**Table of change in volume per atom and substitution energy for palladium-doped crystals**

The change in volume per atom and substitution energy in this table were calculated for 9 palladium-doped crystals with PBEsol. The calculations were run in GPAW.

\begin{tabular}{lrrrr}
\hline
crystal & crystal structure & defect & change in volume (\%) & substitution energy (eV) \\
\hline
LiGaAg2 & Heusler & Pd-doped, cell of 32 atoms & -0.502 & -0.8 \\
ZrAu2 & I4/mmm & Pd-doped, cell of 27 atoms & -0.509 & -0.6 \\
CoSi & P2\_13 & Pd-doped, cell of 32 atoms & 1.811 & 0.8 \\
Cu3SbSe4 & I-42m & Pd-doped, cell of 32 atoms & 0.669 & 0.3 \\
YCo2B2 & I4/mmm & Pd-doped, cell of 25 atoms & 1.686 & 0.8 \\
Al2Cu & I4/mcm & Pd-doped, cell of 24 atoms & 1.228 & -1.2 \\
Zr2Rh & I4/mcm & Pd-doped, cell of 24 atoms & 0.139 & 0.2 \\
CoSi2 & R-3m & Pd-doped, −1\% biaxial strain in the (111) plane, cell of 24 atoms & 1.873 & 0.9 \\
Ga2CuAgSe4 & I-4 & Pd-doped, cell of 32 atoms & 0.803 & 0.8 \\
\hline
\end{tabular}

Where the substitution energy is higher, the change in volume per atom is mostly larger as well. Not every pair follows the pattern. For Pd-doped Zr2Rh and Pd-doped Al2Cu, the substitution energies are 0.2 eV and -1.2 eV, so Pd-doped Zr2Rh has the higher substitution energy, yet the changes in volume per atom are 0.139 % and 1.228 %, and the change in volume per atom of Pd-doped Zr2Rh is the smaller one.

Averaged over the 3 crystals that contain cobalt, the substitution energy is 0.8 eV, compared with -0.2 eV for the rest. Pd-doped CoSi2 shows the highest substitution energy in the table (0.9 eV), while the lowest belongs to Pd-doped Al2Cu (-1.2 eV).

All defects here are neutral. Their energies refer to atoms exchanged with the pure elements.